Calculated effective electron mass, density, band gap and mean nearest-neighbour distance of crystals that contain yttrium

Here are the effective electron mass, density, band gap and mean nearest-neighbour distance I calculated for 7 crystals that contain yttrium, using r2SCAN as implemented in VASP.

```
crystal           electron mass (mₑ)  density (g/cm³)  band gap (eV)  mean nearest-neighbour distance (Å)
Y2ScInN4 (Cmme)                 0.33              6.1           1.20                                 2.34
LuYScAlO6 (R3)                  2.11              6.0           4.91                                 2.02
LuYSi2O7 (C2/m)                 0.51              5.1           5.34                                 1.74
YTlTe2 (I4/mcm)                 0.34              6.3           1.45                                 3.16
Y2Sc5GaN8 (C222)                0.28              5.0           0.75                                 2.26
Y2MgTe4 (P-6m2)                 0.97              4.2           1.33                                 2.87
LaYSc2O6 (R32)                  0.93              5.3           4.55                                 2.12
```

YTlTe2 comes out with the highest density in the table (6.3 g/cm³), and Y2MgTe4 with the lowest density (4.2 g/cm³). Between the density and the mean nearest-neighbour distance I can see no clear relation in this table.